### Crystals that contain germanium: formation energies

This table holds formation energies of 13 crystals that contain germanium. None of it is measured. I calculated everything with PBE in SIESTA. Unlike the other columns, the mean atomic mass needs no calculation. The formula gives it.

\begin{tabular}{lrr}
\hline
crystal & mean atomic mass (u) & formation energy (eV/atom) \\
\hline
GeSnC14 (Imm2) & 22.5 & 1.0080 \\
Si2GeP4 (P2\_1/m) & 36.1 & 0.1510 \\
CdGe2Te3 (P-3m1) & 106.7 & -0.1532 \\
NiPtGe (Pm) & 108.8 & -0.2506 \\
Ru2Ge3 (P-4c2) & 84.0 & -0.2896 \\
BaInNi2Ge (I4mm) & 88.4 & -0.3046 \\
Li2CuGe (F-43m) & 37.5 & -0.3133 \\
Co3PdSi3Ge (R3) & 55.0 & -0.3599 \\
Ru2SiGe (P2\_1) & 75.7 & -0.3869 \\
CaLaCu4Ge4 (C2/m) & 72.4 & -0.4485 \\
NiPt5Si5Ge (Pm) & 103.9 & -0.5208 \\
ZrTi3Si2Ge2 (Pm) & 54.5 & -0.7140 \\
Zn2GePbO6 (R3) & 50.7 & -1.2524 \\
\hline
\end{tabular}

There is no obvious link between the mean atomic mass and the formation energy in these data. GeSnC14 has the highest formation energy in the table, 1.0080 eV/atom. Zn2GePbO6 has the lowest, -1.2524 eV/atom.